The table below lists the elastic constant C33, formation energy and minimum optical phonon frequency of 9 crystals of four elements, calculated with PBEsol in the unnamed code.

| crystal | C33 (GPa) | formation energy (eV/atom) | min. optical phonon at Γ (cm⁻¹) |
|---|---|---|---|
| Y2Sc5GaN8 (P4/mmm) | 389.52 | −1.6815 | −142.5 |
| Al2GaInSb4 (R3m) | 97.28 | −0.0947 | 30.6 |
| LaAgSeO (P3m1) | 150.29 | −1.6576 | 46.2 |
| ZnAlSbSe (R3m) | 108.20 | −0.3646 | 48.8 |
| CaCoNiSn2 (I-4m2) | 128.01 | −0.2889 | 56.8 |
| Y2ScGaN4 (R3m) | 360.92 | −1.3922 | 77.3 |
| TiPtRuSi2 (I-4m2) | 351.17 | −0.6706 | 85.5 |
| LaYAl2O6 (P-3m1) | 269.36 | −3.2034 | 100.7 |
| BeAl2SiAs4 (I-42m) | 125.18 | −0.2957 | 101.8 |

Crystals with a higher formation energy mostly have a lower elastic constant C33, though not in every case. Against the tendency, CaCoNiSn2 shows a higher formation energy than ZnAlSbSe (−0.2889 eV/atom vs. −0.3646 eV/atom), while its elastic constant C33 is higher (128.01 GPa vs. 108.20 GPa). Likewise, Y2ScGaN4 shows a higher formation energy than LaYAl2O6 (−1.3922 eV/atom vs. −3.2034 eV/atom), while its elastic constant C33 is higher (360.92 GPa vs. 269.36 GPa).

Imaginary phonon frequencies are reported in this table as negative values. A structure with one or more of them is not stable in this form.